Table of ionisation energy, band gap, mean nearest-neighbour distance and electron affinity, films that contain bromine

Listed here are 12 films that contain bromine together with their ionisation energy, band gap, mean nearest-neighbour distance and electron affinity, each calculated with PBE in VASP.

```
crystal,crystal structure,film,ionisation energy (eV),band gap (eV),mean nearest-neighbour distance (Å),electron affinity (eV)
Cs2SnI4Br2(101),I4/mmm,20.5 Å,5.7,0.57,3.053,5.11
Ag2BrCl(11-20),R-3m,6.1 Å,5.6,0.74,2.775,4.82
NaAg4Br5(100),C2/m,6.0 Å,5.9,1.23,2.653,4.66
Cu3Ag2BrCl4(11-20),R3m,7.9 Å,5.4,1.23,2.343,4.15
Cs2PtBr6(110),–,"8 Å, Br at the surface",6.4,1.67,2.774,4.69
Cs2PtBr4F2(110),–,"8 Å, F at the surface",5.9,1.72,2.521,4.14
Mg2PBr(11-20),R3m,4.2 Å,5.3,1.81,2.449,3.50
LaSeBr(010),Pnma,4.5 Å,6.1,2.77,2.964,3.35
La2Br3Cl3(0001),–,"9 Å, Br at the surface",6.8,3.12,2.877,3.71
NaBr(001),rock salt,12.1 Å,6.4,4.19,2.979,2.24
K5BrCl4(11-20),R-3m,4.6 Å,5.8,4.24,3.017,1.57
Na2BrF(110),P4/mmm,5.6 Å,6.9,4.69,2.489,2.18
```

The largest electron affinity in the table belongs to Cs2SnI4Br2(101), at 5.11 eV. The smallest belongs to K5BrCl4(11-20), at 1.57 eV. In most cases, a crystal with a larger band gap has a smaller electron affinity.

The tendency does not hold for Cs2PtBr6(110) and Cu3Ag2BrCl4(11-20). Although the band gap of Cs2PtBr6(110) is larger (1.67 eV, compared with 1.23 eV), its electron affinity of 4.69 eV is larger than the 4.15 eV of Cu3Ag2BrCl4(11-20). The mean electron affinity is 4.65 eV among the 3 crystals that contain caesium and 3.35 eV among those that do not.